## Computed density of states near the Fermi level and formation energy of crystals that contain bromine

I ran PBEsol calculations in VASP for 15 crystals that contain bromine, and the table collects the resulting density of states near the Fermi level and formation energy.

| crystal | structure | DOS within 0.2 eV of the Fermi level (states/eV per atom) | formation energy (eV/atom) |
|---|---|---|---|
| Tl2PBr | P4/mmm | 0.4 | -0.04 |
| Rb2CdSnIBr5 | Pmmm | 0.0 | -1.26 |
| Sb2PBrO | P4/nmm | 0.2 | -0.62 |
| CaHgBr3 | R3c | 0.5 | -1.34 |
| Cd2BiBr | P3m1 | 0.2 | -0.17 |
| Ag5PBr2 | R-3m | 0.2 | -0.03 |
| SrTaP2Br | Ima2 | 0.2 | -0.87 |
| Au2Br3 | R-3c | 0.8 | -0.06 |
| Y3Si2Br | P-3m1 | 0.3 | -0.97 |
| FeNiP2Br2 | Pm | 0.5 | -0.28 |
| Li3WBr6 | Fm-3m | 0.9 | -0.83 |
| Ni2BrN | P3m1 | 1.0 | 0.16 |
| Li2Br3 | R-3c | 1.0 | -1.20 |
| CaTiAsBr | Pmm2 | 0.9 | -0.84 |
| CaZrAsBr | Pmmm | 0.7 | -0.96 |

For these crystals, knowing the density of states near the Fermi level does not help much in guessing the formation energy. The 5 crystals that contain phosphorus have a mean density of states near the Fermi level of 0.3 states/eV per atom, while the rest average 0.6 states/eV per atom.